# Density of states near the Fermi level and work function for a set of films that contain nitrogen

Each row is one of 10 films that contain nitrogen. The columns give the density of states near the Fermi level and work function. These were calculated in GPAW with RPBE. The crystal structures were relaxed beforehand with a different method, PBEsol.

| crystal | crystal structure | film | DOS within 0.2 eV of the Fermi level (states/eV per atom) | work function (eV) |
|---|---|---|---|---|
| Ti4CN(100) | I-4m2 | 8.3 Å | 0.55 | 3.3 |
| HfTiN2(110) | P4/mmm | 4.4 Å | 0.53 | 2.5 |
| Ta3W2N5(11-20) | – | 7 Å, W at the surface | 0.52 | 4.6 |
| TaN(11-20) | – | 9 Å, Ta at the surface | 0.50 | 4.3 |
| Ti2In3N5(110) | – | 8 Å, Ti at the surface | 0.46 | 3.3 |
| Ta2WN3(11-20) | – | 9 Å, W at the surface | 0.45 | 4.6 |
| HfN(001) | rock salt | 11.3 Å | 0.31 | 2.1 |
| Ta3V2N5(11-20) | – | 7 Å, V at the surface | 0.30 | 3.9 |
| InN(110) | – | 8 Å, In at the surface | 0.23 | 4.2 |
| Ga3Sb2N(100) | I-4m2 | 5.8 Å | 0.22 | 4.3 |

No clear tendency connects the work function with the density of states near the Fermi level in these crystals.